We calculated effective electron mass, band gap and lattice parameter a for 7 crystals of space group Pmc2_1 that contain sulfur. The runs used rev-vdW-DF2 in VASP. Results are in the table.

```
crystal    electron mass (mₑ)  band gap (eV)  a (Å)
Sb4Se3S3                  0.4          0.854  3.945
Sn2SeS                    0.2          0.602  4.106
SbAsS2I2                  0.3          1.335  3.976
NaBS2                     0.9          0.374  3.203
Bi2SeSCl2                 0.4          1.731  4.008
WMoTe3S                   0.5          0.621  3.437
GePbS2                    0.3          1.069  3.924
```

The trend is negative. Crystals whose effective electron mass is larger usually show a smaller lattice parameter a. The trend fails for Bi2SeSCl2 and GePbS2. Of the two, Bi2SeSCl2 has the larger effective electron mass, at 0.4 mₑ against 0.3 mₑ. Yet its lattice parameter a of 4.008 Å is larger than the 3.924 Å of GePbS2.

The lattice parameter a ranges from 3.203 Å for NaBS2 to 4.106 Å for Sn2SeS. Grouped by whether they contain selenium: mean lattice parameter a is 4.020 Å for the 3 that do and 3.635 Å for those that do not.